## Density of states near the Fermi level and work function for a set of films with (010) faces

The table below lists 9 films with (010) faces with their density of states near the Fermi level and work function, all calculated with PBE in GPAW. All calculations start from structures relaxed with PBEsol.

| crystal | crystal structure | film | DOS within 0.2 eV of the Fermi level (states/eV per atom) | work function (eV) |
|---|---|---|---|---|
| PdSi(010) | Pnma | 6.9 Å | 0.37 | 4.624 |
| Y2AlSi2Sn(010) | C2/m | 8.3 Å | 0.44 | 3.628 |
| ZrSi(010) | Pnma | 7.5 Å | 0.46 | 3.540 |
| MoP4(010) | C2/c | 11.1 Å | 0.49 | 3.842 |
| In2AuSb3(010) | Imm2 | 20.9 Å | 0.51 | 4.570 |
| Ti2TaSi3(010) | – | 12 Å, Ta at the surface | 0.66 | 3.877 |
| Co4SiGe3(010) | Cm | 9.1 Å | 0.75 | 4.656 |
| TiSi(010) | Cmmm | 8.3 Å | 0.84 | 3.557 |
| FeCo(010) | Cmmm | 6.0 Å | 0.91 | 3.903 |

Comparing the density of states near the Fermi level with the work function across the table shows no clear pattern.